Films that contain silicon: mean nearest-neighbour distance and work function

This covers 15 films that contain silicon. The mean nearest-neighbour distance and work function in the table were all obtained from PBE calculations in CP2K.

```
crystal          crystal structure                     film  mean nearest-neighbour distance (Å)  work function (eV)
NiSi2(0001)              CdI2 type                   15.9 Å                               2.3901                 5.5
CoPtSi2(001)                  P2_1                    9.4 Å                               2.3499                 5.1
CoSi2(110)                fluorite                   11.4 Å                               2.3142                 4.9
TiIrSi2(010)                Pmc2_1                    9.3 Å                               2.4042                 4.9
HfCo2Si2(100)               I4/mmm                    9.3 Å                               2.3474                 4.6
WSiGe(110)                       –  12 Å, Ge at the surface                               2.5640                 4.5
TiSi(110)                rock salt                    5.4 Å                               2.5008                 4.5
Ta3Si5Ge(001)                    –  13 Å, Si at the surface                               2.5683                 4.4
Ni3SiGe2(001)                    –   9 Å, Si at the surface                               2.3317                 4.4
NbWSi4(010)                 P2_1/m                    9.1 Å                               2.5841                 4.3
TiNbSi4(110)                  F222                    4.1 Å                               2.5028                 4.1
Ca2LaSi6(11-20)                  –  12 Å, La at the surface                               2.6065                 3.7
CaSiGe(11-20)                  R3m                    7.8 Å                               2.6116                 3.3
Ti3AlSi2(100)                    –  10 Å, Al at the surface                               2.4790                 3.1
TiW2Si2Ge(001)                   –  12 Å, Ti at the surface                               2.6238                 3.0
```

The mean nearest-neighbour distance and the work function tend to move in opposite directions here. Where the mean nearest-neighbour distance is larger, the work function is usually smaller. It doesn't hold for TiIrSi2(010) and Ni3SiGe2(001). With 2.4042 Å against 2.3317 Å, TiIrSi2(010) has the larger mean nearest-neighbour distance of the two, yet its work function (4.9 eV) is larger than that of Ni3SiGe2(001) (4.4 eV). Likewise for Ta3Si5Ge(001) and Ti3AlSi2(100), the mean nearest-neighbour distance is larger for Ta3Si5Ge(001) (2.5683 Å, compared with 2.4790 Å for Ti3AlSi2(100)), and still the work function of Ta3Si5Ge(001) is larger (4.4 eV, compared with 3.1 eV).